### Mean nearest-neighbour distance, surface energy, work function and band gap across a set of films that contain sulfur

Using CP2K with PBE, I calculated the mean nearest-neighbour distance, surface energy, work function and band gap of 10 films that contain sulfur, as listed below.

\begin{tabular}{lrrrrrr}
\hline
crystal & crystal structure & film & mean nearest-neighbour distance (Å) & surface energy (J/m²) & work function (eV) & band gap (eV) \\
\hline
NbPS(001) & Immm & 11.9 Å & 2.47 & 1.24 & 5.2 & 0.00 \\
Ni3S2(10-11) & R32 & 12.2 Å & 2.24 & 0.68 & 4.7 & 0.00 \\
ZrSiS(100) & P4/nmm & 16.0 Å & 2.58 & 1.61 & 4.6 & 0.00 \\
Ru2Sb2TeS(001) & P2\_1 & 12.0 Å & 2.48 & 1.36 & 4.1 & 0.00 \\
TiNbS4(010) & Cmmm & 8.4 Å & 2.37 & 0.28 & 5.2 & 0.00 \\
Al2CS(11-20) & R3m & 5.2 Å & 2.00 & 1.34 & 4.2 & 0.00 \\
NiS(001) & rock salt & 11.6 Å & 2.28 & 0.46 & 5.1 & 0.00 \\
ScCu2PS2(100) & I4/mmm & 7.3 Å & 2.34 & 0.67 & 5.9 & 0.00 \\
CoSbS(100) & Pmn2\_1 & 7.3 Å & 2.26 & 1.02 & 4.7 & 0.00 \\
CoMo2S4(010) & C2/m & 8.0 Å & 2.28 & 0.93 & 4.9 & 0.00 \\
\hline
\end{tabular}

The lowest surface energy belonged to TiNbS4(010) (0.28 J/m²) and the highest surface energy to ZrSiS(100) (1.61 J/m²). Crystals with a higher surface energy mostly had a smaller work function.

One exception was NbPS(001): its surface energy was higher than that of Ni3S2(10-11) (1.24 J/m² against 0.68 J/m²), yet its work function was larger (5.2 eV against 4.7 eV). A close pair in surface energy was Ni3S2(10-11) and ScCu2PS2(100), at 0.68 J/m² and 0.67 J/m². Their work function was not close at all: 4.7 eV and 5.9 eV.